The table below lists the effective electron mass, effective hole mass and minimum direct gap of 10 crystals of three elements, calculated with LDA in CP2K. Before these calculations, all structures were relaxed with a different method, PBEsol. The mean atomic mass column needs no calculation, since it is fixed by the formula of each crystal.

```
crystal           mean atomic mass (u)  electron mass (mₑ)  hole mass (mₑ)  minimum direct gap (eV)
AlGa5As6 (Cm)                       69                0.02             0.1                     0.36
Mg2Hg3Te5 (Imm2)                   129                0.03             0.1                     0.32
ZnCd3Te4 (P3m1)                    114                0.06             0.2                     0.66
MgSnO3 (R-3)                        38                0.27             1.9                     2.73
Mg3CdO4 (Cm)                        31                0.28             2.1                     1.39
AlInO3 (R-3c)                       38                0.28             1.8                     2.06
MgGeO3 (R-3)                        29                0.32             1.9                     3.92
MgAl2O4 (spinel)                    20                0.38             2.4                     5.12
Sc3InN4 (R-3m)                      38                0.41             0.4                     1.55
Si3Ge3N8 (Pm)                       30                0.44             1.2                     3.65
```

The minimum direct gap ranges from 0.32 eV for Mg2Hg3Te5 to 5.12 eV for MgAl2O4. In this set, a larger minimum direct gap generally comes with a lower mean atomic mass, although the relation is not strict. The rule does not hold for every pair. Although MgSnO3 has the larger minimum direct gap (2.73 eV, compared with 1.39 eV for Mg3CdO4), its mean atomic mass of 38 u is higher than the 31 u of Mg3CdO4.